Calculated density of states near the Fermi level and maximum atomic spin moment for point defects in crystals that contain iron

Calculations with LDA, performed in FLEUR MaX-R8.1, provide the density of states near the Fermi level and maximum atomic spin moment of the 9 point defects in crystals that contain iron tabulated below. The crystal structures had been relaxed with PBEsol beforehand.

| crystal | crystal structure | defect | DOS within 0.4 eV of the Fermi level (states/eV per atom) | max. spin moment of an atom (μB) |
|---|---|---|---|---|
| Fe6Co2Ni3Pt | Amm2 | 16.7% Ru | 1.3 | 2.4 |
| Fe3Re | P6_3/mmc | 25% Cd | 1.2 | 1.2 |
| Fe2Co3Pt3 | P-4m2 | 25% Cu | 1.2 | 2.8 |
| FePt3 | Cu3Au type | Pt vacancy, cell of 31 atoms | 1.1 | 3.1 |
| Fe7Co4Ni3 | P4/mmm | 14.3% Cu | 1.1 | 2.6 |
| AlFe3 | Fm-3m | 25% Sn | 1.1 | 2.4 |
| CaTaFe4 | F-43m | Hf-doped, cell of 24 atoms | 1.0 | 1.5 |
| AlFeCo2 | P4/mmm | 25% Mo | 0.9 | 2.6 |
| ZnFe2Ni3 | P4/mmm | 16.7% Pt | 0.8 | 2.6 |

The density of states near the Fermi level and the maximum atomic spin moment do not appear to be related in any systematic way for these crystals. Among the entries, the Pt vacancy in FePt3 has the largest maximum atomic spin moment, at 3.1 μB, and Fe3Re with 25% Cd has the smallest maximum atomic spin moment, at 1.2 μB.